# The Fermi velocity and density of states near the Fermi level of crystals of two elements

This table gives calculated Fermi velocity and density of states near the Fermi level for 8 crystals of two elements. The method is WC, and the program is Quantum ESPRESSO. The crystal structures had been relaxed with r2SCAN before these calculations. The mean atomic mass is not a calculated result. It follows directly from the formula.

```
crystal  structure  mean Fermi velocity (×10⁵ m/s)  mean atomic mass (u)  DOS within 0.2 eV of the Fermi level (states/eV per atom)
KN2         I4/mmm                            3.30                 22.37                                                       0.64
MoB           Cmcm                            5.75                 53.38                                                       0.46
Al2In    CdI2 type                           13.00                 56.26                                                       0.43
NbS        WC type                            5.64                 62.48                                                       0.62
IrSi2     fluorite                            8.13                 82.80                                                       0.35
CdTe     rock salt                            5.62                120.00                                                       0.49
ZrHf       WC type                            3.21                134.86                                                       0.98
NbW2     CdI2 type                            7.91                153.53                                                       0.45
```

Crystals with a higher density of states near the Fermi level mostly have a lower Fermi velocity. The tendency does not hold for Al2In and IrSi2. The density of states near the Fermi level of Al2In is higher (0.43 states/eV per atom against 0.35 states/eV per atom), but its Fermi velocity is higher (13.00 ×10⁵ m/s against 8.13 ×10⁵ m/s). The Fermi velocity ranges from 3.21 ×10⁵ m/s for ZrHf to 13.00 ×10⁵ m/s for Al2In.